For 20 crystals that contain silicon, the following table gives the minimum optical phonon frequency and volume per atom as calculated with rigid-ion Morse in LAMMPS.

| crystal | structure | min. optical phonon at Γ (cm⁻¹) | volume per atom (Å³) |
|---|---|---|---|
| ZrSi2SnO8 | Immm | -252.1 | 10.3 |
| ZrSi2SnO8 | P3m1 | -227.8 | 23.1 |
| ZnSiO3 | Cm | -153.4 | 10.0 |
| Zn2SiO4 | I4/mmm | -143.9 | 9.5 |
| ZrSiSn2O8 | P3m1 | -136.4 | 26.5 |
| SnSiO4 | Ima2 | -89.6 | 25.1 |
| ZnSiO3 | Imm2 | -25.8 | 9.1 |
| ZnSi2SnO7 | C2 | 35.3 | 11.5 |
| Mg4SiSnO8 | C2/m | 55.2 | 10.9 |
| Mg3NiSi2O8 | Pmc2_1 | 63.8 | 10.5 |
| SiO2 | R32 | 81.0 | 16.2 |
| Mg4SiGeO8 | P3m1 | 86.6 | 11.1 |
| Si3SnO8 | C2 | 87.5 | 14.8 |
| Li4SiO4 | Cmcm | 91.7 | 9.2 |
| Zr6SiGeO16 | C2 | 93.5 | 11.2 |
| SiSn3O8 | Immm | 130.5 | 11.1 |
| SiSn3O8 | Cmmm | 157.6 | 11.0 |
| SiO2 | P3_121 | 166.2 | 12.7 |
| Zr2TiSiO8 | Cmm2 | 179.8 | 11.1 |
| TiSiSn2O8 | Cmm2 | 180.0 | 10.6 |

Looking down the minimum optical phonon frequency column, the largest value belongs to TiSiSn2O8 (180.0 cm⁻¹) and the smallest to ZrSi2SnO8 (Immm) (-252.1 cm⁻¹). Knowing the volume per atom of a crystal here tells you little about its minimum optical phonon frequency. Compare ZrSi2SnO8 (Immm) with Mg3NiSi2O8: the volume per atom is almost equal, 10.3 Å³ against 10.5 Å³, while the minimum optical phonon frequency is -252.1 cm⁻¹ against 63.8 cm⁻¹.

In this table a negative phonon frequency stands for an imaginary one, which means the structure is not stable in this form.